# Results for crystals of space group Pm: band gap and volume per atom

Below are 8 crystals of space group Pm. Their band gap and volume per atom come from calculations with PBE, run in VASP. One column needs no calculation at all. The mean atomic mass comes straight from the chemical formula.

| crystal | band gap (eV) | volume per atom (Å³) | mean atomic mass (u) |
|---|---|---|---|
| GaAl3As4 | 1.1 | 23.60 | 56.3 |
| Al3TlP4 | 0.8 | 22.49 | 51.2 |
| Ga4As3P | 0.5 | 22.98 | 66.8 |
| Ga4PN3 | 0.1 | 13.79 | 44.0 |
| In5Sb2As3 | 0.0 | 26.20 | 104.2 |
| MgSi3N | 0.0 | 16.31 | 24.5 |
| Na16H | 0.0 | 35.62 | 21.7 |
| Ca2Sn2N | 0.0 | 23.55 | 66.3 |

For the band gap, a mean of 0.0 eV holds for the 3 crystals that contain nitrogen, and a mean of 0.5 eV for the others. We find no clear trend connecting band gap and volume per atom for these crystals.

The band gaps here come from PBE, and such band gaps are usually smaller than measured ones.